# Survey of band gaps across crystals that contain fluorine

The table below gives the band gaps of 8 crystals that contain fluorine, calculated with PBE+D4 in the unnamed code. Mean atomic masses are included for reference. They are fixed by the composition and do not come from the calculations.

| crystal | mean atomic mass (u) | band gap (eV) |
|---|---|---|
| RbCaF3 (cubic perovskite) | 36.5 | 6.48 |
| CaF2 (Pmc2_1) | 26.0 | 6.28 |
| TlCdF3 (cubic perovskite) | 74.8 | 3.84 |
| FeF2 (rutile) | 31.3 | 0.25 |
| KMgF3 (cubic perovskite) | 24.1 | 7.06 |
| SrF2 (fluorite) | 41.9 | 6.87 |
| RbZnF3 (cubic perovskite) | 41.6 | 3.75 |
| ZnF2 (rutile) | 34.5 | 3.53 |

Of the crystals listed, KMgF3 has the largest band gap, at 7.06 eV, and FeF2 the smallest band gap, at 0.25 eV. The mean atomic mass and the band gap do not appear to be related in any consistent way here. Although the mean atomic mass of SrF2 (41.9 u) is close to that of RbZnF3 (41.6 u), their band gaps differ markedly: 6.87 eV against 3.75 eV.